For 18 crystals of three elements, we calculated the density, mean nearest-neighbour distance and formation energy with MACE-MPA-0, using MACE. The results are collected in the table below. The mean atomic mass is not a result of the calculations. It follows directly from the formula.

| crystal | structure | density (g/cm³) | mean nearest-neighbour distance (Å) | formation energy (eV/atom) | mean atomic mass (u) |
|---|---|---|---|---|---|
| ZnSeO4 | Pnma | 4.30 | 1.730 | -1.0645 | 34.7 |
| ZrTi3O8 | P2 | 4.50 | 1.899 | -3.2459 | 30.2 |
| CdAl2O4 | R3m | 4.85 | 1.925 | -2.5316 | 32.9 |
| Y2Al3N5 | I4/mmm | 4.67 | 1.991 | -1.1636 | 32.9 |
| Ti8C3N | C222 | 4.54 | 2.070 | -0.8210 | 36.1 |
| WMoB2 | I4_1md | 11.95 | 2.100 | -0.4670 | 75.4 |
| Hf3Cr3C4 | P3m1 | 9.93 | 2.105 | -0.3194 | 74.0 |
| HfTi2N3 | C2/m | 8.42 | 2.124 | -1.7821 | 52.7 |
| SrSnN2 | P4/nmm | 5.75 | 2.191 | -0.2985 | 58.6 |
| Al5BP6 | P3m1 | 2.37 | 2.284 | -0.4358 | 27.6 |
| NiPdSi | P-62m | 8.40 | 2.369 | -0.6218 | 64.4 |
| SrCo2P2 | I4/mmm | 5.30 | 2.415 | -0.8553 | 53.5 |
| Si7Ge2Sn7 | P3m1 | 4.52 | 2.546 | 0.1376 | 73.3 |
| Ti2SiGe3 | C222 | 6.08 | 2.612 | -0.4400 | 57.0 |
| YCoNi | Imma | 7.44 | 2.659 | -0.2798 | 68.8 |
| HgPbS2 | P3m1 | 6.19 | 2.677 | -0.2327 | 118.0 |
| Nb3Co2Cu | P4/mmm | 8.74 | 2.690 | -0.0254 | 76.7 |
| SrPdPt4 | P-6m2 | 14.13 | 2.787 | -0.5266 | 162.4 |

As a rule, the mean nearest-neighbour distance tends to be larger where the formation energy is higher. Compare Hf3Cr3C4 and SrCo2P2: Hf3Cr3C4 has a higher formation energy, -0.3194 eV/atom against -0.8553 eV/atom, and still its mean nearest-neighbour distance of 2.105 Å is smaller than the 2.415 Å of SrCo2P2.

The 3 crystals that contain oxygen have a mean formation energy of -2.2807 eV/atom, the others one of -0.5421 eV/atom. At the top of the range in formation energy sits Si7Ge2Sn7 with 0.1376 eV/atom, and at the bottom ZrTi3O8 with -3.2459 eV/atom.